**Selenium-doped crystals: change in volume per atom and distance to the site's neighbours**

Here are 13 selenium-doped crystals. The change in volume per atom and distance to the site's neighbours in each row come from PBE calculations run in VASP 6.6.1.

```
crystal     crystal structure                      defect  change in volume (%)  mean distance to neighbours (Å)
Hf3Si3N8                   R3  Se-doped, cell of 28 atoms                   9.8                             2.43
AlGaAsN                  P3m1  Se-doped, cell of 36 atoms                   0.7                             2.47
ZrSO                    P2_13  Se-doped, cell of 24 atoms                   0.9                             2.98
Ga3InP4                   R3m  Se-doped, cell of 32 atoms                   2.0                             2.59
GaIn2AsP2                P3m1  Se-doped, cell of 24 atoms                   1.8                             2.68
Na3P                 P6_3/mmc  Se-doped, cell of 24 atoms                   3.3                             3.19
CaCd2P2                 P-3m1  Se-doped, cell of 30 atoms                   1.8                             2.98
InAs              zinc blende  Se-doped, cell of 32 atoms                   1.3                             2.80
Al3AsPN                  P3m1  Se-doped, cell of 48 atoms                   0.5                             2.53
ZnHgS2                   P3m1  Se-doped, cell of 36 atoms                   0.8                             2.60
AlAs              zinc blende  Se-doped, cell of 32 atoms                   0.0                             2.59
Zn3Sn2PbP6              P-4m2  Se-doped, cell of 24 atoms                   2.4                             2.65
Al2Ga3InN6               P3m1  Se-doped, cell of 36 atoms                   4.1                             2.48
```

The change in volume per atom ranges from 0.0 % for Se-doped AlAs up to 9.8 % for Se-doped Hf3Si3N8. Knowing the change in volume per atom of a crystal in this table tells us little about its distance to the site's neighbours. Mean change in volume per atom: 0.9 % for the 5 crystals that contain arsenic, 3.1 % for all others.